The minimum direct gap, mean nearest-neighbour distance and formation energy of 11 crystals of space group Cm are given below. Each value is a calculated result. The calculations used PBE+D3(BJ) in GPAW.

```
crystal       minimum direct gap (eV)  mean nearest-neighbour distance (Å)  formation energy (eV/atom)
AsPBr4N2                        2.179                               1.9588                       -0.20
Ga2SeS                          1.142                               2.3984                       -0.64
MoTeSe                          0.963                               2.5904                       -0.47
Ga5InSe4S2                      0.898                               2.4317                       -0.60
Ga8Se7S                         0.856                               2.4440                       -0.58
In2Se2S                         0.693                               2.5866                       -0.55
Ga8Te3Se3S2                     0.650                               2.4707                       -0.49
Sc2Sb2Te5Se                     0.553                               2.8657                       -0.70
Sc2Bi2Te3Se3                    0.411                               2.7980                       -0.75
Bi5SbTe9                        0.183                               3.0689                       -0.21
Bi6Te4Se3S2                     0.159                               2.9444                       -0.33
```

AsPBr4N2 has the largest minimum direct gap in the table, at 2.179 eV. Bi6Te4Se3S2 has the smallest, at 0.159 eV. Crystals with a larger mean nearest-neighbour distance mostly have a smaller minimum direct gap. This is a tendency, not a strict rule.

An exception: MoTeSe has a mean nearest-neighbour distance of 2.5904 Å, above the 2.4440 Å of Ga8Se7S. Its minimum direct gap, 0.963 eV, is larger than the 0.856 eV of Ga8Se7S. The mean minimum direct gap is 0.251 eV for the 3 crystals that contain bismuth. It is 0.992 eV for the others.